I calculated the mean nearest-neighbour distance, density of states near the Fermi level and surface energy of 6 films with (110) faces that contain niobium with LDA, using GPAW, and the table lists the results.

| crystal | crystal structure | film | mean nearest-neighbour distance (Å) | DOS within 0.2 eV of the Fermi level (states/eV per atom) | surface energy (J/m²) |
|---|---|---|---|---|---|
| NbAlRu2(110) | P4/mmm | 8.7 Å | 2.56 | 0.535 | 2.578 |
| Nb(110) | bcc | 9.2 Å | 2.71 | 1.221 | 2.410 |
| NbNiSi(110) | half-Heusler | 9.8 Å | 2.35 | 0.428 | 2.132 |
| TiNbGa2(110) | Pmmm | 6.8 Å | 2.71 | 0.924 | 1.855 |
| TaNbWC3(110) | I4mm | 8.8 Å | 2.10 | 0.477 | 1.766 |
| NbAs2(110) | C2/m | 9.3 Å | 2.57 | 0.449 | 1.648 |

A higher density of states near the Fermi level mostly goes with a larger mean nearest-neighbour distance in this table. NbAlRu2(110) has a higher density of states near the Fermi level than NbAs2(110) (0.535 states/eV per atom against 0.449 states/eV per atom), yet its mean nearest-neighbour distance is smaller: 2.56 Å against 2.57 Å.